Computed with r2SCAN (unnamed code): density and band gap for 14 crystals that contain oxygen.

```
crystal,structure,density (g/cm³),band gap (eV)
Sr3NiO4,Pm-3m,5.18,0.74
AlHO2,Pa-3,3.71,6.45
ZnCdGe2O6,R3,6.56,2.72
Y7ScO12,Pm,5.65,3.29
ZnSnO2,R-3m,7.19,0.00
HfTiPb2O6,Amm2,9.04,2.66
LiHO,R3m,1.74,5.59
PbSb2O6,P-31m,6.85,2.61
ZrNbGe2O6,Pmm2,5.17,0.00
KSrZr2O6,P4/mmm,4.66,0.00
MgSnO2,P4/nmm,4.87,1.85
HfTiPb2O6,Pmm2,9.00,2.71
LaVO4,I4_1/a,5.22,3.51
Cd2Bi2O7,C2/m,6.88,0.18
```

There is no clear relation between the band gap and the density in this table.